**Calculated transverse speed of sound, shear modulus and density of crystals that contain aluminium**

The table below lists the transverse speed of sound, shear modulus and density of 9 crystals that contain aluminium, all calculated with MACE-MPA-0 in MACE.

```
crystal            transverse speed of sound (km/s)  shear modulus (GPa)  density (g/cm³)
Al2B3As5 (C2)                                 3.065                41.49              4.4
Al4CuRh (C2/m)                                2.975                47.28              5.3
Sc3AlO6 (R3)                                  4.817                89.80              3.9
LiAlO2 (P4_12_12)                             4.634                53.75              2.5
GdAlO3 (C2/m)                                 3.256                61.60              5.8
TaNbAl2O8 (Cm)                                3.777                73.49              5.1
Al5As2P3 (R3m)                                3.729                40.01              2.9
Sc2AlN3 (Cm)                                  4.245                64.00              3.6
Al3PN2 (Cmc2_1)                               4.679                63.53              2.9
```

The shear modulus generally follows the transverse speed of sound. Crystals with a higher transverse speed of sound mostly show a higher shear modulus, even if not all of them do. Compare LiAlO2 with TaNbAl2O8. LiAlO2 has a higher transverse speed of sound, 4.634 km/s against 3.777 km/s, and still its shear modulus, at 53.75 GPa, is lower than that of TaNbAl2O8, at 73.49 GPa. No crystal in the table exceeds the transverse speed of sound of Sc3AlO6, at 4.817 km/s, and none falls below that of Al4CuRh, at 2.975 km/s.